The table lists the lattice thermal conductivity at 300 K and Young's modulus of 10 crystals of two elements, calculated with PBEsol in VASP.

```
crystal,lattice thermal conductivity at 300 K (W/(m K)),Young's modulus (GPa)
Y2O3 (P-3m1),5.93,138.6
CrSi2 (P6_422),24.75,396.9
FeAs2 (Pnnm),38.03,293.4
CO2 (P4_12_12),46.04,306.6
Si7Ge (I-42m),48.91,148.8
TeO3 (R-3c),49.06,225.0
SiGe (R-3m),52.51,137.8
Si2Ge (I4_1/amd),57.80,143.5
SiO2 (I4_1/amd),84.89,383.2
SiC (R3m),383.39,436.4
```

At 436.4 GPa, the Young's modulus of SiC is the highest in the set. That of SiGe, 137.8 GPa, is the lowest. The lattice thermal conductivity at 300 K varies without clear dependence on the Young's modulus in this table. For the 3 crystals that contain germanium, the mean Young's modulus is 143.4 GPa. For the remaining crystals it is 311.4 GPa.